# Crystals of space group Amm2: effective electron masses

This table gives calculated effective electron masses for 8 crystals of space group Amm2. The calculations used LDA and were run in SIESTA 5.4.2. Relaxation of the structures was done separately, with PBE+D3(BJ). No calculation was needed for the mean atomic mass. It is fixed by each formula.

```
crystal    electron mass (mₑ)  mean atomic mass (u)
AlB5N6                   0.61                  13.8
ScB5N6                   0.68                  15.3
Al2GaB3N6                0.61                  20.0
InB5N6                   0.65                  21.1
Al2InB3N6                0.50                  23.8
MgGeO2                   0.35                  32.2
MgSnO2                   0.23                  43.8
MgPbO2                   0.43                  65.9
```

The range of effective electron mass runs from 0.23 mₑ for MgSnO2 up to 0.68 mₑ for ScB5N6. Crystals with a higher mean atomic mass tend to have a smaller effective electron mass. Compare InB5N6 and AlB5N6. The mean atomic mass is 21.1 u for InB5N6 and 13.8 u for AlB5N6, so InB5N6 has the higher mean atomic mass. Still, its effective electron mass of 0.65 mₑ is larger than the 0.61 mₑ of AlB5N6. In the table, 5 crystals contain boron. Their mean effective electron mass is 0.61 mₑ, compared with 0.34 mₑ for the rest.